Computed substitution energy, density of states near the Fermi level and change in volume per atom of selenium-doped crystals

Here are 11 selenium-doped crystals with their substitution energy, density of states near the Fermi level and change in volume per atom. None of these numbers were measured. They come from r2SCAN calculations run in the unnamed plane-wave code.

```
crystal   crystal structure                      defect  substitution energy (eV)  DOS within 0.4 eV of the Fermi level (states/eV per atom)  change in volume (%)
La2CuO4              I4/mmm  Se-doped, cell of 35 atoms                       5.7                                                       0.28                   4.1
Ti6CN5                 C2/m  Se-doped, cell of 24 atoms                       5.0                                                       0.40                   6.5
CaCuO2               P4/mmm  Se-doped, cell of 32 atoms                       4.4                                                       0.20                   6.5
BaRuO3             P6_3/mmc  Se-doped, cell of 30 atoms                       4.3                                                       0.69                   5.3
Ta2F                   Fmmm  Se-doped, cell of 36 atoms                       2.6                                                       0.63                   1.8
CuAsS                  Pnma  Se-doped, cell of 24 atoms                       0.3                                                       0.08                   1.3
SrCu4As2               R-3m  Se-doped, cell of 28 atoms                      -0.1                                                       0.20                   0.4
SrZn2Sb2              P-3m1  Se-doped, cell of 30 atoms                      -0.5                                                       0.12                  -0.6
NbTe2                  C2/m  Se-doped, cell of 27 atoms                      -0.6                                                       0.43                  -0.9
Hf5Te4                 I4/m  Se-doped, cell of 27 atoms                      -0.6                                                       0.55                  -1.1
ZrTe                WC type  Se-doped, cell of 36 atoms                      -0.7                                                       0.22                  -0.9
```

At the top for density of states near the Fermi level stands Se-doped BaRuO3, with 0.69 states/eV per atom. At the bottom stands Se-doped CuAsS, with 0.08 states/eV per atom. Does the substitution energy follow the density of states near the Fermi level here? Not in any clear way. Split the table in two. The 4 crystals that contain copper average 0.19 states/eV per atom in density of states near the Fermi level, the rest 0.43 states/eV per atom. Each defect is neutral. Its energy is given for atoms exchanged with the pure elements.